# Volume per atom and density of states near the Fermi level for a set of crystals of space group Imm2

We calculated volume per atom and density of states near the Fermi level for 14 crystals of space group Imm2. The method was rev-vdW-DF2, and the program was VASP 6.6.1.

```
crystal      volume per atom (Å³)  DOS within 0.2 eV of the Fermi level (states/eV per atom)
Ge3C                       17.309                                                        0.1
AlPd3Pb2Br2                24.380                                                        0.4
Zn4SeS3                    19.404                                                        0.1
GePb3C2                    23.002                                                        0.2
AlIr3Pb2I2                 24.436                                                        0.5
SiGe5Sn4                   28.144                                                        0.1
Sn3C2                      19.041                                                        0.4
GeSn3C2                    19.922                                                        0.1
Si3C2                      12.303                                                        0.1
GeSn2C2                    17.683                                                        0.4
Ge3C2                      14.176                                                        0.2
TaSi2C3                    11.571                                                        0.2
ScB3N4                     10.418                                                        0.2
Si4Ge2SnC3                 16.182                                                        0.2
```

Knowing the volume per atom of a crystal here says little about its density of states near the Fermi level. The mean volume per atom is 23.939 Å³ among the 3 crystals that contain lead. It is 16.923 Å³ among the others.